**Crystals that contain scandium, with calculated minimum direct gap and volume per atom**

The following 6 crystals that contain scandium were calculated with PBE+U+D3(BJ)-ATM in the unnamed code, and the table reports their minimum direct gap and volume per atom. Unlike the other columns, the mean atomic mass is obtained from the formula rather than from the calculations.

```
crystal	minimum direct gap (eV)	volume per atom (Å³)	mean atomic mass (u)
BaSc2SnO6 (R32)	1.34	13.52	44.2
ScInCu2O4 (P-3m1)	1.82	13.41	43.9
BaSc2ZrO6 (R32)	3.11	13.22	41.4
BaSc2HfO6 (R32)	2.87	13.18	50.2
ScGaCu2O4 (P-3m1)	2.19	12.05	38.2
ScAlCu2O4 (P-3m1)	2.94	11.48	32.9
```

The largest volume per atom in the table belongs to BaSc2SnO6 (13.52 Å³), and the smallest to ScAlCu2O4 (11.48 Å³). In general, the volume per atom rises with the mean atomic mass, though not in every case. The trend does not hold for BaSc2HfO6 and ScInCu2O4. Although the mean atomic mass of BaSc2HfO6 is higher (50.2 u compared with 43.9 u), its volume per atom of 13.18 Å³ is smaller than the 13.41 Å³ of ScInCu2O4.

Whether all of these crystals can actually be made is not shown by such calculations, and some are known only on paper.